### A comparison of elastic constant C11 and volume per atom in crystals of space group P4/mmm that contain copper

The table below lists the elastic constant C11 and volume per atom of 9 crystals of space group P4/mmm that contain copper, calculated with HSE06 in the unnamed code.

| crystal | C11 (GPa) | volume per atom (Å³) |
|---|---|---|
| In4CuPd | 113.5 | 21.55 |
| AlCu2W | 315.9 | 13.20 |
| TiAlCu2 | 217.8 | 13.83 |
| Ti3Cu2Mo | 216.8 | 14.94 |
| TaAlCu2 | 250.2 | 13.99 |
| Ti3Co2Cu | 105.3 | 13.24 |
| CuPd2Sn | 189.9 | 15.54 |
| La2CuAg | 81.6 | 26.65 |
| AlCu2Mo | 281.6 | 13.17 |

An inverse relation between elastic constant C11 and volume per atom is apparent. Crystals whose elastic constant C11 is higher generally have a smaller volume per atom, though not in every case. Ti3Cu2Mo and Ti3Co2Cu go against this tendency. Ti3Cu2Mo has the higher elastic constant C11 of the two (216.8 GPa against 105.3 GPa). Yet its volume per atom is larger: 14.94 Å³ against 13.24 Å³. Among the crystals in the table, AlCu2W has the highest elastic constant C11, at 315.9 GPa, and La2CuAg has the lowest elastic constant C11, at 81.6 GPa.